# Table of ionisation energy, electron affinity and band gap for sheets that contain sulfur

The table lists the ionisation energy, electron affinity and band gap of 13 sheets that contain sulfur, calculated with LDA in GPAW. The geometries used here came from an earlier relaxation with rev-vdW-DF2.

| crystal | form | ionisation energy (eV) | electron affinity (eV) | band gap (eV) |
|---|---|---|---|---|
| SnPS3 | 2 layers | 5.732 | 4.215 | 1.517 |
| CdSnP2S6 | 2 layers | 5.688 | 4.185 | 1.503 |
| GeS | 5 layers | 5.098 | 3.929 | 1.168 |
| PdS2 | single layer | 5.828 | 4.698 | 1.130 |
| PtSnS4 | single layer | 6.258 | 5.168 | 1.091 |
| WS2 | 5 layers | 5.409 | 4.360 | 1.048 |
| MnSnP2S6 | single layer | 5.660 | 4.715 | 0.945 |
| PtS2 | 2 layers | 5.831 | 5.066 | 0.765 |
| PtSnSe2S2 | 2 layers | 5.652 | 5.039 | 0.613 |
| PtSeS | 2 layers | 5.504 | 5.019 | 0.485 |
| CrPS4 | 2 layers | 5.789 | 5.370 | 0.420 |
| CrSBr | single layer | 5.880 | 5.598 | 0.282 |
| CrGaS2Br2 | single layer | 5.965 | 5.715 | 0.250 |

PtSnS4 had the highest ionisation energy, 6.258 eV, and GeS the lowest, 5.098 eV. Where the electron affinity was larger, the ionisation energy was usually higher too. A counterexample was PtSeS compared with SnPS3. Its electron affinity of 5.019 eV exceeded the 4.215 eV of SnPS3, but its ionisation energy of 5.504 eV was lower than the 5.732 eV of SnPS3.